The following table presents calculated values of the distance to the site's neighbours and change in volume per atom for 7 point defects in crystals that contain selenium. The calculations were performed in VASP 6.6.1 with SCAN+rVV10.

```
crystal	crystal structure	defect	mean distance to neighbours (Å)	change in volume (%)
InSe	P-6m2	25% Re	2.41	-9.41
PtSe2	CdI2 type	Cd-doped, cell of 27 atoms	2.72	-2.42
HfSe2	CdI2 type	S-doped, cell of 27 atoms	2.53	-0.46
Ta2Se	P4/nmm	Cl-doped, cell of 24 atoms	2.73	0.21
TaSe2	R3m	Bi-doped, cell of 24 atoms	2.93	0.78
Bi4Se3	R-3m	Te-doped, cell of 28 atoms	3.05	1.14
MoSe2	P6_3/mmc	25% La	2.92	8.64
```

Of the crystals in the table, Te-doped Bi4Se3 has the largest distance to the site's neighbours (3.05 Å) and InSe with 25% Re the smallest (2.41 Å). On the whole, the distance to the site's neighbours is larger where the change in volume per atom is larger. Compared with Cd-doped PtSe2, S-doped HfSe2 has the larger change in volume per atom (-0.46 % against -2.42 %) and nevertheless the smaller distance to the site's neighbours (2.53 Å against 2.72 Å), contrary to the tendency.